This table gathers calculated density and lattice parameter a for 9 crystals of the CsCl type that contain sodium. The calculations were done in VASP with PBE. We list the mean atomic mass for reference. It is worked out from the formula, not from the calculations.

```
crystal  mean atomic mass (u)  density (g/cm³)  a (Å)
NaB                      16.9             1.81   3.14
NaAl                     25.0             1.76   3.61
NaSc                     34.0             2.02   3.82
NaCr                     37.5             2.49   3.69
NaFe                     39.4             3.29   3.42
RbNa                     54.2             1.46   4.97
NaY                      55.9             2.88   4.01
NaI                      74.9             3.70   4.06
NaLu                     99.0             5.37   3.94
```

As a rule of thumb for this table, the mean atomic mass is higher in crystals whose lattice parameter a is larger. Not every pair fits. RbNa has a lattice parameter a of 4.97 Å and NaLu one of 3.94 Å, so the lattice parameter a of RbNa is larger, but the mean atomic mass of RbNa is lower: 54.2 u, compared with 99.0 u for NaLu.